Listed below are 10 crystals of space group R3m with their Fermi velocity, lattice parameter a and density, all calculated with r2SCAN+D3(BJ) in GPAW.

```
crystal   mean Fermi velocity (×10⁵ m/s)   a (Å)  density (g/cm³)
NbS2                                 2.2  3.3299              4.5
TaTeS                                2.2  3.4970              8.2
TaS2                                 2.7  3.3204              7.0
TaSe2                                2.8  3.4472              8.5
ReTeS                                3.2  3.2734              9.4
Cd2BiCl                              3.8  4.8205              5.8
PtTeS                                4.0  3.7630              9.1
GaAgTeSe                             4.7  3.7235              6.3
GaAuTeSe                             4.8  3.7839              7.7
PdPtTeS                              6.5  3.7988              9.7
```

Crystals that contain tantalum, 3 in all, reach a mean Fermi velocity of 2.6 ×10⁵ m/s. The remaining ones come to 4.2 ×10⁵ m/s. Fermi velocity and lattice parameter a tend to rise together here: where the Fermi velocity is higher, the lattice parameter a is usually larger too. Consider ReTeS and TaTeS. Although the Fermi velocity of ReTeS is higher (3.2 ×10⁵ m/s against 2.2 ×10⁵ m/s), its lattice parameter a is smaller: 3.2734 Å against 3.4970 Å. Some of these crystals exist only on paper. Calculations of this kind cannot show whether all of them can be made.